The work function and density of states near the Fermi level of sheets that contain tellurium

Using VASP 6.6.1 at the optB88-vdW level, we obtain the work function and density of states near the Fermi level for 6 sheets that contain tellurium. The table below summarizes them. The geometries rest on PBE+D3(BJ), with which we relax each crystal before the calculations reported here.

```
crystal,form,work function (eV),DOS within 0.2 eV of the Fermi level (states/eV per atom)
VPtTe2Se2,2 layers,4.84,0.521
Ge2P2Te,single layer,5.14,0.394
HfTeSe,"parallel, Te over Se",5.06,0.209
ZrTe2,3 layers,5.12,0.319
WMoTe4,4 layers,4.65,0.262
WMoTe2S2,single layer,5.02,0.346
```

Knowing the work function of a crystal in this table tells little about its density of states near the Fermi level. The work function spans a range from 4.65 eV for WMoTe4 to 5.14 eV for Ge2P2Te.